This brief covers 6 cadmium-doped crystals. The substitution energy, maximum gap near the Fermi level and change in volume per atom in the table come from my r2SCAN+D3(BJ)-ATM calculations in the unnamed plane-wave code.

| crystal | crystal structure | defect | substitution energy (eV) | max. gap near the Fermi level (eV) | change in volume (%) |
|---|---|---|---|---|---|
| InSe | R3m | Cd-doped, cell of 28 atoms | 0.87 | 0.6 | -0.80 |
| Al2GaInAsP3 | Cm | Cd-doped, cell of 48 atoms | 2.07 | 1.5 | 0.78 |
| ZrO2 | P4_2/nmc | Cd-doped, cell of 48 atoms | 11.66 | 4.3 | 0.83 |
| GaAgSe2 | I-42d | Cd-doped, cell of 40 atoms | 0.98 | 0.9 | 0.94 |
| KZn2BBr2O3 | R32 | Cd-doped, cell of 63 atoms | 0.81 | 4.2 | 1.03 |
| InCuTe2 | I-42d | Cd-doped, cell of 32 atoms | 0.32 | 0.4 | 2.94 |

Cd-doped ZrO2 has the highest substitution energy here (11.66 eV), while Cd-doped InCuTe2 has the lowest (0.32 eV). Crystals with a larger maximum gap near the Fermi level mostly have a higher substitution energy as well, though not in every case. Compare Cd-doped KZn2BBr2O3 with Cd-doped GaAgSe2: Cd-doped KZn2BBr2O3 has the larger maximum gap near the Fermi level (4.2 eV versus 0.9 eV), but a substitution energy (0.81 eV) that is lower than that of Cd-doped GaAgSe2 (0.98 eV). Defect energies are for neutral defects, with atoms exchanged with the pure elements.